# Volume per atom and band gap computed for crystals of space group Cmmm that contain fluorine

What follows is a table of volume per atom and band gap for 11 crystals of space group Cmmm that contain fluorine, computed with PBE+D3(BJ) in GPAW. Only the mean atomic mass is not a calculated value here. It is taken from the formula of each crystal.

```
crystal   volume per atom (Å³)  band gap (eV)  mean atomic mass (u)
TiSnF8                    13.1          3.662                    32
TaAsF8                    15.3          2.753                    41
HfI2F2                    31.4          1.415                    94
SiGeN2F2                  10.3          1.264                    28
VF4                       13.6          0.854                    25
AlCuF4                    12.2          0.577                    28
AuBiF4                    19.4          0.564                    80
TiBr2F2                   24.5          0.552                    49
TiSiN2F2                  10.9          0.000                    24
OsI2F2                    23.9          0.000                    96
GaCuF4                    12.8          0.000                    35
```

In this table the volume per atom and the band gap show no clear relation to each other.

Band gaps calculated with PBE+D3(BJ) are usually smaller than measured ones.